For 10 crystals that contain molybdenum, the shear modulus and elastic constant C44 were calculated with PBEsol using the unnamed code. The results are given in the table.

| crystal | shear modulus (GPa) | C44 (GPa) |
|---|---|---|
| VMo (CsCl type) | 77 | 54.0 |
| Al2Mo (P6/mmm) | 73 | 63.5 |
| MoSn2 (P6_222) | 80 | 74.1 |
| NbMo2 (P-3m1) | 104 | 124.5 |
| CoMo2 (I4/mcm) | 119 | 135.0 |
| TaWMo2N2 (P4mm) | 167 | 142.9 |
| IrMo (R-3m) | 175 | 160.6 |
| VMo3N4 (P-6m2) | 213 | 167.5 |
| MoSiGe (P4/nmm) | 165 | 180.3 |
| WMoN2 (R3) | 248 | 304.4 |

The shear modulus ranges from 73 GPa for Al2Mo to 248 GPa for WMoN2. A higher shear modulus is mostly accompanied by a higher elastic constant C44 in this table. Compared with MoSiGe, IrMo has a higher shear modulus (175 GPa against 165 GPa) and nevertheless a lower elastic constant C44 (160.6 GPa against 180.3 GPa). Grouping the table by whether the crystals contain nitrogen gives a mean shear modulus of 209 GPa for those 3 crystals and 113 GPa for the others.